This table holds band gaps for 11 crystals that contain scandium. The calculations used PW91 as implemented in GPAW 26.7.0. Before the calculations, the structures were relaxed with PBEsol. The mean atomic mass is not a calculated result. It follows from the formula.

```
crystal       structure  mean atomic mass (u)  band gap (eV)
ScCd4              I4/m                    99           0.00
Sc2GeTe3Se         Imm2                    89           0.25
Sc2NbVGa4Sb4       C222                    83           0.00
LiScTe2            R-3m                    77           0.39
Sc2NbVAl4Sb4       C222                    69           0.00
Sc2CuAgCl8          P-4                    45           2.11
ScAl2BiO6           R32                    40           2.49
ScGaCu2O4          P312                    38           1.64
ScGaN2             P3m1                    36           2.24
ScF3               R-3c                    25           6.06
Li4ScNbN4          P2/m                    22           0.94
```

Where the band gap is larger, the mean atomic mass is usually lower. ScAl2BiO6 and Li4ScNbN4 break the trend. With 2.49 eV, the band gap of ScAl2BiO6 is larger than the 0.94 eV of Li4ScNbN4. The mean atomic mass of ScAl2BiO6 is higher, though: 40 u against 22 u. Crystals that contain niobium (3 of them) average 0.31 eV in band gap, the rest 1.90 eV.